**The mean nearest-neighbour distance and surface energy of films that contain germanium**

This table collects the mean nearest-neighbour distance and surface energy of 17 films that contain germanium. Each value was calculated in SevenNet 0.13.0 with SevenNet-0.

| crystal | crystal structure | film | mean nearest-neighbour distance (Å) | surface energy (J/m²) |
|---|---|---|---|---|
| CoGe(100) | C2/m | 11.4 Å | 2.379 | 1.53 |
| Co2SiGe(001) | P2_1 | 13.5 Å | 2.314 | 1.38 |
| Al4GeO8(001) | C2/m | 22.8 Å | 1.804 | 1.33 |
| CoNiGe2(100) | Pmn2_1 | 5.1 Å | 2.321 | 1.29 |
| Ni2SiGe(100) | Pmn2_1 | 6.7 Å | 2.294 | 1.27 |
| RuGe(001) | P2_13 | 9.7 Å | 2.481 | 1.18 |
| SiGeO4(100) | Cmmm | 9.2 Å | 1.786 | 1.14 |
| TiNiGe2(010) | Pmn2_1 | 11.5 Å | 2.473 | 1.14 |
| TiVSi2Ge2(100) | C2 | 4.2 Å | 2.536 | 1.11 |
| YAuGe(11-20) | P6_3mc | 4.5 Å | 2.797 | 1.06 |
| CoNiSiGe(100) | P2_1 | 4.6 Å | 2.289 | 0.94 |
| GePbO4(010) | Cmmm | 3.4 Å | 1.976 | 0.93 |
| NiPdSiGe(100) | Pmn2_1 | 3.4 Å | 2.293 | 0.92 |
| Si2GeC(11-20) | P3m1 | 3.4 Å | 1.948 | 0.67 |
| MoGeO4(010) | Cmmm | 13.4 Å | 1.914 | 0.66 |
| CaGe2(10-10) | P6_3mc | 6.9 Å | 2.704 | 0.64 |
| Ge6TeSe5(010) | Cm | 11.9 Å | 2.582 | 0.20 |

Within this set, the mean nearest-neighbour distance does not follow the surface energy in any clear way. The 4 crystals that contain cobalt have a mean surface energy of 1.28 J/m², while the others average 0.94 J/m².